I ran PBEsol calculations in VASP for 9 crystals of space group R3 that contain sulfur, and the table collects the resulting volume per atom, effective hole mass and band gap. The mean atomic mass in the table follows from the formula alone, not from any calculation.

| crystal | volume per atom (Å³) | hole mass (mₑ) | band gap (eV) | mean atomic mass (u) |
|---|---|---|---|---|
| Ni3SO6 | 9.05 | 2.4 | 0.4 | 30.41 |
| AlGa3S6 | 17.73 | 0.6 | 1.1 | 42.85 |
| MgZn5S6 | 19.80 | 0.5 | 2.3 | 45.30 |
| AlIn3S6 | 20.63 | 0.7 | 0.9 | 56.38 |
| Na2TaNbS6 | 20.94 | 0.8 | 0.8 | 51.22 |
| CaTiSb2S6 | 22.94 | 0.5 | 0.7 | 52.38 |
| ZrCdAu6S6 | 23.32 | 1.4 | 0.6 | 112.70 |
| ZnCd5S6 | 23.78 | 0.3 | 1.2 | 68.32 |
| Cd3SeS2 | 25.91 | 0.3 | 0.8 | 80.05 |

Of all the crystals in the table, Cd3SeS2 has the largest volume per atom, 25.91 Å³. The smallest volume per atom, 9.05 Å³, belongs to Ni3SO6. The volume per atom and the mean atomic mass largely move in step: the larger the one, the higher the other, as a rule.

Na2TaNbS6 and AlIn3S6 break the pattern. With 20.94 Å³, Na2TaNbS6 has the larger volume per atom (against 20.63 Å³ for AlIn3S6), while its mean atomic mass of 51.22 u is lower than the 56.38 u of AlIn3S6. For CaTiSb2S6 and ZrCdAu6S6, the volumes per atom of 22.94 Å³ and 23.32 Å³ are practically the same, while the mean atomic masses of 52.38 u and 112.70 u differ clearly. The 3 crystals that contain cadmium average 24.34 Å³ in volume per atom. The remaining ones average 18.52 Å³.